The following table holds the volume per atom, effective electron mass, density and band gap of 15 crystals of space group P-1. Each value was obtained from an r2SCAN calculation in VASP. Whether each of these crystals can actually be made is not settled by such calculations. Some are known only on paper.

```
crystal	volume per atom (Å³)	electron mass (mₑ)	density (g/cm³)	band gap (eV)
CsP2H5O8	12.1	0.5	2.8	6.365
Al2PO5	9.7	1.5	3.5	4.202
Li2W2O7	12.4	3.6	6.0	3.932
Si2GeSnO8	9.2	0.3	5.7	3.348
ZrHfSn2O8	12.4	0.4	7.1	3.322
Li3AlMo2As2O14	11.1	2.8	4.2	3.309
Rb4GeO4	21.2	0.4	4.2	3.175
SrGe2O5	12.0	0.3	5.4	3.101
NaLiY2S4	21.4	0.5	3.3	2.365
Ba4ZrHf3S12	24.7	0.3	5.3	1.496
Ba4Zr3HfS12	25.0	0.3	4.6	1.394
Sr2CrN3	15.7	1.4	4.8	0.920
Zr7P4O8	16.2	1.1	4.8	0.842
Na4Ag5P3	32.2	0.3	3.1	0.557
Pt4Se3S	19.2	0.6	11.4	0.299
```

Crystals with a larger volume per atom tend to have a smaller band gap. One exception is Ba4Zr3HfS12. Its volume per atom of 25.0 Å³ exceeds the 19.2 Å³ of Pt4Se3S, but its band gap (1.394 eV) is larger than that of Pt4Se3S (0.299 eV).